The following table summarises defect formation energy, outward shift of the neighbours and maximum shift of a host atom for 7 antimony vacancies. The values were computed in the unnamed code at the rVV10 level.

| crystal | crystal structure | defect | defect formation energy (eV) | mean outward shift of neighbours (Å) | max. shift of a host atom (Å) |
|---|---|---|---|---|---|
| GeSb2Te2S2 | R3m | Sb vacancy (next to 6 Te), cell of 27 atoms | 1.2 | -0.1 | 0.4 |
| Bi2Sb2Te3Se3 | R3m | Sb vacancy (site 2 of 2), cell of 29 atoms | 2.3 | 0.0 | 0.1 |
| GeBiSbTe4 | R3m | Sb vacancy, cell of 27 atoms | 1.4 | 0.0 | 0.3 |
| GeSb2Te3Se | R3m | Sb vacancy (next to 6 Te), −1.5% biaxial strain in the (0001) plane, cell of 27 atoms | 0.8 | -0.1 | 0.5 |
| ScGe2SbTe5 | P3m1 | Sb vacancy, cell of 35 atoms | 1.1 | -0.1 | 0.2 |
| Bi2Sb2Te5S | Cm | Sb vacancy (site 1 of 2), cell of 29 atoms | 2.2 | -0.1 | 0.1 |
| GeSb2Te2Se2 | R3m | Sb vacancy (next to 6 Se), cell of 27 atoms | 1.3 | 0.1 | 0.4 |

Crystals with a higher defect formation energy tend to have a smaller maximum shift of a host atom, though not without exceptions. An exception is seen for the Sb vacancy in GeSb2Te2Se2 and the Sb vacancy in ScGe2SbTe5: the Sb vacancy in GeSb2Te2Se2 has the higher defect formation energy of the two (1.3 eV against 1.1 eV), yet its maximum shift of a host atom is larger (0.4 Å against 0.2 Å). Only neutral defects are considered. Atoms are taken to be exchanged with the pure elements.